## Crystals that contain oxygen compared by elastic constant C33, elastic constant C11 and band gap

The table below lists the calculated elastic constant C33, elastic constant C11 and band gap of 6 crystals that contain oxygen. All values were obtained with PBE in VASP.

| crystal | C33 (GPa) | C11 (GPa) | band gap (eV) |
|---|---|---|---|
| LaAl2BiO6 (P4/mmm) | 320 | 316.99 | 2.9 |
| HfAl2PbO6 (P4/mmm) | 315 | 331.78 | 2.2 |
| TaAlPb2O6 (P4/mmm) | 266 | 326.58 | 1.6 |
| NiCu2O3 (P4_2/mmc) | 352 | 216.07 | 0.0 |
| InCu3O2 (R-3m) | 59 | 64.68 | 0.0 |
| CaSnSO2 (P4/mmm) | 136 | 250.51 | 0.0 |

- As a rule, though not without exceptions, the band gap rises with the elastic constant C11.
- One departure from the rule concerns HfAl2PbO6 and LaAl2BiO6. Although HfAl2PbO6 has the higher elastic constant C11 (331.78 GPa, compared with 316.99 GPa), its band gap of 2.2 eV is smaller than the 2.9 eV of LaAl2BiO6.
- Those 3 crystals that contain aluminium average 2.2 eV in band gap, while the remaining ones average 0.0 eV.

With PBE, calculated band gaps usually come out smaller than experiment shows.